Listed are 8 crystals of three elements with their net spin moments per atom, as calculated with PBE in FLEUR. Structures had previously been relaxed with PBEsol. Mean atomic masses derive from the formulas, not from the calculations.

| crystal | structure | mean atomic mass (u) | net moment per atom (μB) |
|---|---|---|---|
| Mn3RuTe8 | R-3 | 107.22 | 0.28 |
| Co3Ag3Sn2 | Pmm2 | 92.23 | 0.51 |
| NiCu2Ag | R-3m | 73.41 | 0.03 |
| Co3Ni3Pd | R3 | 65.61 | 1.05 |
| MnNiAs | Pmm2 | 62.85 | 0.72 |
| FeCoNi2 | Pmma | 58.04 | 1.36 |
| MnCoB | Cm | 41.56 | 0.68 |
| TiFe2O4 | spinel | 31.94 | 1.14 |

Mean atomic mass and net spin moment per atom tend to move in opposite directions, a higher mean atomic mass mostly going with a smaller net spin moment per atom. Co3Ni3Pd departs from this: its mean atomic mass is higher than that of MnCoB (65.61 u against 41.56 u), yet its net spin moment per atom is larger (1.05 μB against 0.68 μB).